### Crystals that contain copper: minimum direct gaps

Calculated minimum direct gaps of 9 crystals that contain copper are given below. Method: HLE17. Program: VASP. All crystal structures come from a prior relaxation with HSE06. The mean atomic mass is not a calculated result. It follows from the formula.

| crystal | mean atomic mass (u) | minimum direct gap (eV) |
|---|---|---|
| InCuSi2O6 (R3) | 33 | 1.2 |
| AlGaCu2Se4 (I-4) | 67 | 1.3 |
| InCuO2 (R-3m) | 53 | 1.5 |
| CdCu2SiS4 (Pmn2_1) | 49 | 2.0 |
| ZnCu2SiS4 (Pmn2_1) | 44 | 2.2 |
| SrCuSeF (P4/nmm) | 62 | 2.2 |
| BaCu2O2 (I4_1/amd) | 59 | 2.5 |
| Al2Cu2SeS3 (C2) | 45 | 2.6 |
| AlCu2BS4 (I-4) | 37 | 3.1 |

The data show no clear dependence of minimum direct gap on mean atomic mass. AlCu2BS4 has the largest minimum direct gap in the table (3.1 eV), InCuSi2O6 the smallest (1.2 eV). The 4 crystals that contain sulfur have a mean minimum direct gap of 2.5 eV, the others one of 1.7 eV.